### Lattice parameter c, volume per atom and lattice parameter b of crystals of space group Pna2_1 that contain nitrogen

For 10 crystals of space group Pna2_1 that contain nitrogen, the lattice parameter c, volume per atom and lattice parameter b were calculated with PET-OMat-S in UPET 0.3.1 and collected in the table below. The mean atomic mass was worked out from the formula and was not part of the computed results.

```
crystal   c (Å)  volume per atom (Å³)  mean atomic mass (u)   b (Å)
BeSiN2   4.7028                 8.506                  16.3  5.7819
ZnSiN2   5.0677                10.574                  30.4  6.3225
ZnGeN2   5.2523                11.742                  41.5  6.4933
MgSiN2   5.0304                10.853                  20.1  6.4965
MnSiN2   5.1140                11.135                  27.8  6.5325
MgGeN2   5.2259                12.087                  31.2  6.6629
InAlN2   5.4065                13.050                  42.5  6.7040
ScAlN2   5.0178                12.355                  25.0  6.7985
ZnSnN2   5.5410                13.943                  53.0  6.8139
CdGeN2   5.4990                13.592                  53.3  6.9582
```

In most pairs of crystals, the one with the larger volume per atom also had the larger lattice parameter b. ZnGeN2 and MgSiN2 did not fit this. The volume per atom of ZnGeN2 was larger (11.742 Å³ against 10.853 Å³), but its lattice parameter b, 6.4933 Å, was smaller than the 6.4965 Å of MgSiN2.

Averaged over the 4 crystals that contain silicon, the volume per atom was 10.267 Å³. For the remaining crystals the mean was 12.795 Å³. The volume per atom was largest for ZnSnN2 and smallest for BeSiN2, with values of 13.943 Å³ and 8.506 Å³. The series ZnSiN2 10.574 Å³, ZnGeN2 11.742 Å³, ZnSnN2 13.943 Å³ differed in only one element, taken from successive rows of one group, and its volume per atom increased step by step.